The 11 nickel vacancies in the table were treated with r2SCAN in the unnamed code, and their outward shift of the neighbours and density of states near the Fermi level are given as calculated.

\begin{tabular}{lrrrr}
\hline
crystal & crystal structure & defect & mean outward shift of neighbours (Å) & DOS within 0.4 eV of the Fermi level (states/eV per atom) \\
\hline
CoNi3Si8 & Cmmm & Ni vacancy (site 2 of 2), cell of 23 atoms & -0.06 & 0.2 \\
Co2NiSi6 & I4/mmm & Ni vacancy, cell of 35 atoms & -0.06 & 0.3 \\
Ni7PdSi4Ge4 & Pm & Ni vacancy (site 1 of 5), cell of 31 atoms & -0.03 & 0.3 \\
NiB & Cmcm & Ni vacancy, cell of 23 atoms & 0.00 & 0.3 \\
NiSi & P2\_13 & Ni vacancy, cell of 31 atoms & -0.07 & 0.3 \\
In2Ni3S2 & R-3m & Ni vacancy, cell of 27 atoms & -0.20 & 0.4 \\
GaNi7P2 & I4/mmm & Ni vacancy (10-fold site), cell of 49 atoms & -0.01 & 0.5 \\
NiTe & NiAs type & Ni vacancy, +0.5\% biaxial strain in the (0001) plane, cell of 31 atoms & 0.01 & 0.6 \\
Mn3Co2Ni7 & P2/m & Ni vacancy (site 2 of 5), cell of 23 atoms & -0.01 & 0.7 \\
NiS & NiAs type & Ni vacancy, cell of 35 atoms & -0.03 & 0.7 \\
Mg3HfNi8 & R3m & Ni vacancy (site 1 of 4), cell of 35 atoms & -0.07 & 0.8 \\
\hline
\end{tabular}

The lowest density of states near the Fermi level, 0.2 states/eV per atom, belongs to the Ni vacancy in CoNi3Si8, and the highest, 0.8 states/eV per atom, to the Ni vacancy in Mg3HfNi8. The density of states near the Fermi level and the outward shift of the neighbours show no clear relation in this table. Averaged over the 4 crystals that contain silicon, the density of states near the Fermi level is 0.3 states/eV per atom, against 0.6 states/eV per atom for the rest.